For 7 crystals that contain tin, the minimum optical phonon frequency and estimated Vickers hardness given below were calculated with PBEsol, using VASP 6.6.1.

```
crystal          min. optical phonon at Γ (cm⁻¹)  estimated Vickers hardness (GPa)
Si9Sn (Imm2)                               70.19                               8.3
Si7Sn (Pmm2)                               74.65                               8.1
Si3SnC4 (Pmm2)                            168.54                              22.8
SiSn (R-3m)                                50.74                               3.1
SiSn (P-6m2)                               44.23                               5.5
GeSn5N8 (F-43m)                            93.27                              16.2
Si5Sn3 (P-43m)                             65.05                               6.3
```

A higher minimum optical phonon frequency tends to accompany a higher estimated Vickers hardness, though not in every case. Although Si7Sn has a higher minimum optical phonon frequency than Si9Sn (74.65 cm⁻¹ and 70.19 cm⁻¹), its estimated Vickers hardness of 8.1 GPa is lower than the 8.3 GPa of Si9Sn. The minimum optical phonon frequency is highest for Si3SnC4, at 168.54 cm⁻¹, and lowest for SiSn (P-6m2), at 44.23 cm⁻¹.